For 14 crystals of four elements, the degree of spin polarisation near the Fermi level, net spin moment per atom and density of states near the Fermi level were calculated with LAK in VASP. The values are given below. Relaxation of the structures had been done with PBE in advance.

| crystal | degree of spin polarisation (%) | net moment per atom (μB) | DOS within 0.2 eV of the Fermi level (states/eV per atom) |
|---|---|---|---|
| TaCrS2O2 (Cmmm) | 40.4 | 0.47 | 0.2 |
| Co2Cu4PdPt (P4mm) | 57.5 | 0.54 | 0.7 |
| Al2Fe3Mo3C2 (P-4m2) | 38.6 | 0.78 | 0.6 |
| NaLaRu2O6 (I-42m) | 97.5 | 0.40 | 0.3 |
| FeNiPtMo (P4mm) | 0.2 | 1.00 | 0.7 |
| Ba2LaIrO6 (Fm-3m) | 100.0 | 0.20 | 0.4 |
| Mn6PtRuN2 (P4/mmm) | 23.5 | 1.98 | 0.7 |
| TiVCl2F6 (Fm-3m) | 25.3 | 0.24 | 1.6 |
| Y2AlFeO6 (Fm-3m) | 100.0 | 0.10 | 0.4 |
| BaSrRu2O6 (P4/mmm) | 66.8 | 0.42 | 0.3 |
| Ca2FeSbO6 (P4/mmm) | 52.6 | 0.48 | 0.1 |
| Sc2MnS4Cl2 (I4/mmm) | 98.8 | 0.33 | 0.6 |
| BaRu2PbO6 (Imm2) | 83.7 | 0.40 | 0.3 |
| Sr2FePtO6 (P4/mmm) | 42.5 | 0.48 | 0.4 |

Mean degree of spin polarisation near the Fermi level: 30.9 % for the 4 crystals that contain platinum, 70.4 % for all others. A higher degree of spin polarisation near the Fermi level tends to go with a smaller net spin moment per atom, though not in every case. Against the tendency, the net spin moment per atom of Co2Cu4PdPt is larger than that of TiVCl2F6 (0.54 μB against 0.24 μB), although Co2Cu4PdPt has the higher degree of spin polarisation near the Fermi level (57.5 % against 25.3 %).